# Single layers, calculated electron affinity and band gap

Below are electron affinity and band gap of 11 single layers, all computed with HSE06 in VASP. Structures were relaxed beforehand with LDA.

\begin{tabular}{lrr}
\hline
crystal & electron affinity (eV) & band gap (eV) \\
\hline
ScInSe3 & 5.935 & 0.7 \\
Bi2S3 & 5.035 & 1.7 \\
Zr2PtSnSe8 & 4.928 & 0.9 \\
Zr2HfSe6 & 4.876 & 1.0 \\
ZrPtSe4 & 4.587 & 0.6 \\
GaSBr & 4.431 & 2.4 \\
MnSnP2Se6 & 3.828 & 1.6 \\
MnSnP2Se4S2 & 3.733 & 1.8 \\
MnSnP2S6 & 3.702 & 2.2 \\
PbIBr & 3.661 & 3.2 \\
WMoSe4 & 3.444 & 2.2 \\
\hline
\end{tabular}

Crystals with a larger band gap mostly have a smaller electron affinity. Compare Bi2S3 with ZrPtSe4. With 1.7 eV, Bi2S3 has the larger band gap (against 0.6 eV), yet its electron affinity of 5.035 eV is larger than the 4.587 eV of ZrPtSe4. Another exception: GaSBr has a larger band gap than MnSnP2Se4S2 (2.4 eV against 1.8 eV) and still a larger electron affinity (4.431 eV against 3.733 eV).